Formation energy, band gap and mean nearest-neighbour distance across crystals that contain scandium

The following table collects calculated values of the formation energy, band gap and mean nearest-neighbour distance for 11 crystals that contain scandium. Each value was obtained with PBEsol, as implemented in VASP.

```
crystal,structure,formation energy (eV/atom),band gap (eV),mean nearest-neighbour distance (Å)
ScAuSn,P6_3/mmc,-0.659,0.0,2.84
Sc2NbVGa4Sb4,C222,-0.307,0.0,2.75
Sc5GaAs6,P4/mmm,-1.136,0.0,2.69
La2ScAlN4,R3m,-1.279,0.2,2.34
ScBiN2,C2/m,-0.600,0.3,2.26
ScTaBO,P-6m2,-1.272,0.0,2.25
ScNbPb2O6,P4/mmm,-2.354,1.4,2.14
ScIn2N3,Cmc2_1,-0.600,1.5,2.11
Sc2In2N3F3,C2,-1.798,1.7,2.08
ScAl3Ga4O12,R3,-2.583,4.0,1.90
Sc2Si2O7,P2_1/m,-3.207,4.6,1.70
```

The formation energy ranges from -3.207 eV/atom for Sc2Si2O7 to -0.307 eV/atom for Sc2NbVGa4Sb4. The table shows a tendency for the mean nearest-neighbour distance to grow as the formation energy grows. ScIn2N3 and La2ScAlN4 run against this tendency. ScIn2N3 has the higher formation energy (-0.600 eV/atom against -1.279 eV/atom), yet its mean nearest-neighbour distance is smaller (2.11 Å against 2.34 Å).